Crystals that contain rhenium: minimum direct gap, volume per atom and formation energy

This table holds 6 crystals that contain rhenium. Each row gives the minimum direct gap, volume per atom and formation energy, calculated with PBE in CP2K.

| crystal | minimum direct gap (eV) | volume per atom (Å³) | formation energy (eV/atom) |
|---|---|---|---|
| Sr3ReH7 (P6_3/mmc) | 1.0 | 15.72 | -0.415 |
| Ca2LiReO6 (Fm-3m) | 1.8 | 11.64 | -2.332 |
| Sr2LiReO6 (Fm-3m) | 1.9 | 12.55 | -2.415 |
| Ba3ReH7 (P6_3/mmc) | 0.6 | 18.85 | -0.370 |
| Mg3ReH7 (P6_3/mmc) | 2.9 | 10.01 | -0.222 |
| Ca3ReH7 (P6_3/mmc) | 1.4 | 13.17 | -0.465 |

As a rule, a larger volume per atom comes with a smaller minimum direct gap. The rule is a tendency, not a law. An exception is Sr2LiReO6 against Ca2LiReO6. Its volume per atom is larger (12.55 Å³ against 11.64 Å³), yet its minimum direct gap is larger (1.9 eV against 1.8 eV).